Listed below are 11 crystals that contain ruthenium with their basal-plane product of resistivity and mean free path, basal-plane Drude plasma energy, mean nearest-neighbour distance and density, as calculated with PBE in VASP.

| crystal | structure | basal-plane product of resistivity and mean free path (×10⁻¹⁶ Ω m²) | basal-plane Drude plasma energy (eV) | mean nearest-neighbour distance (Å) | density (g/cm³) |
|---|---|---|---|---|---|
| Al2CoCuRu2 | P4/mmm | 6.6 | 5.25 | 2.5381 | 8.2 |
| BaRu2P2 | I4/mmm | 21.4 | 3.48 | 2.5508 | 6.6 |
| Al2CuPtRu2 | P4/mmm | 7.0 | 5.10 | 2.5831 | 10.4 |
| Al3RhRu2 | P-3m1 | 10.5 | 5.70 | 2.5945 | 7.9 |
| NiIrRu2 | P3m1 | 5.8 | 6.81 | 2.5972 | 14.1 |
| TaCu2Ru | P4/mmm | 9.2 | 4.85 | 2.6162 | 12.2 |
| IrRu | P-6m2 | 4.9 | 7.83 | 2.6750 | 17.2 |
| TaInCoRu | P4mm | 15.5 | 3.06 | 2.6759 | 12.0 |
| TiNbRu2 | P4/mmm | 9.2 | 4.99 | 2.6810 | 9.3 |
| RuRe | P-6m2 | 6.4 | 6.63 | 2.6901 | 16.6 |
| IrRu | P4/nmm | 4.0 | 9.52 | 2.7012 | 17.2 |

Of the crystals listed, IrRu (P4/nmm) had the highest basal-plane Drude plasma energy, 9.52 eV, and TaInCoRu had the lowest basal-plane Drude plasma energy, 3.06 eV. Crystals with a larger basal-plane product of resistivity and mean free path tended to have a lower basal-plane Drude plasma energy. The tendency did not hold for Al3RhRu2 and Al2CuPtRu2. With a larger basal-plane product of resistivity and mean free path (10.5 ×10⁻¹⁶ Ω m² against 7.0 ×10⁻¹⁶ Ω m²), Al3RhRu2 nevertheless had the higher basal-plane Drude plasma energy of the two (5.70 eV against 5.10 eV). Divided into the 3 crystals that contain iridium and the remaining ones, the table gave mean values of basal-plane Drude plasma energy of 8.05 eV and 4.88 eV.